## Calculated density and mean nearest-neighbour distance for crystals that contain iron

For 16 crystals that contain iron the calculated density and mean nearest-neighbour distance are given below. The calculations used PET-OMat-S and were run in UPET.

```
crystal      structure  density (g/cm³)  mean nearest-neighbour distance (Å)
LiFeP           P4/nmm             3.90                               2.3373
CaFe4O8           R-3m             4.13                               1.9454
Li2MnFeO4        I-4m2             4.23                               2.0179
Sr2FeSO6         Fm-3m             5.29                               1.9516
ZnFe2Se4        spinel             6.11                               2.4291
Al2FeRh        Heusler             6.98                               2.5421
FeN          NiAs type             7.22                               2.0046
NbFePb2O6         Amm2             7.99                               2.0533
Fe3Co             Cmmm             8.20                               2.4499
FeNi3             P2/m             8.75                               2.4593
FeCoNi2         P4/mmm             8.76                               2.4696
Fe3Co4Ni          Amm2             8.94                               2.4658
Fe2Co2Ni7Pt       Pmm2            10.15                               2.4831
FeNi6Pt           Cmcm            10.80                               2.4995
FeCoNi5Pt       P4/mmm            10.81                               2.5052
Fe3NiPt           P4mm            11.17                               2.5309
```

- Broadly, a higher density comes with a larger mean nearest-neighbour distance in this table, although the pattern is not strict.
- Compare Fe3Co4Ni and Al2FeRh: density 8.94 g/cm³ and 6.98 g/cm³, mean nearest-neighbour distance 2.4658 Å and 2.5421 Å. Here the crystal with the higher density has the smaller mean nearest-neighbour distance, against the trend.
- Fe3NiPt has the highest density here, at 11.17 g/cm³, and LiFeP the lowest, at 3.90 g/cm³.